Table of lattice thermal conductivities at 300 K: crystals of space group P6_3/mmc

This table collects 11 crystals of space group P6_3/mmc. Their lattice thermal conductivities at 300 K were calculated with UPET at the PET-OMat-S level. No calculation was needed for the mean atomic mass, because it is set by the formula of each crystal.

| crystal | lattice thermal conductivity at 300 K (W/(m K)) | mean atomic mass (u) |
|---|---|---|
| Si | 108 | 28.1 |
| MgMoN2 | 50 | 37.1 |
| AlCuO2 | 45 | 30.6 |
| AlAgO2 | 34 | 41.7 |
| AlAuO2 | 33 | 64.0 |
| CuScO2 | 21 | 35.1 |
| GaCuO2 | 17 | 41.3 |
| YCuO2 | 17 | 46.1 |
| LiNbS2 | 12 | 41.0 |
| KZnAs | 3 | 59.8 |
| InTlS2 | 1 | 95.8 |

At the upper end of the lattice thermal conductivity at 300 K range is Si, with 108 W/(m K). At the lower end is InTlS2, with 1 W/(m K). The mean atomic mass mostly runs against the lattice thermal conductivity at 300 K: when the lattice thermal conductivity at 300 K is higher, the mean atomic mass is usually lower. The trend does not hold for AlAuO2 and LiNbS2. AlAuO2 has a higher lattice thermal conductivity at 300 K than LiNbS2 (33 W/(m K) and 12 W/(m K)). Its mean atomic mass of 64.0 u is still higher than the 41.0 u of LiNbS2. AlAgO2 and CuScO2 also go against the tendency: AlAgO2 has the higher lattice thermal conductivity at 300 K of the two (34 W/(m K) against 21 W/(m K)), yet its mean atomic mass is higher (41.7 u against 35.1 u).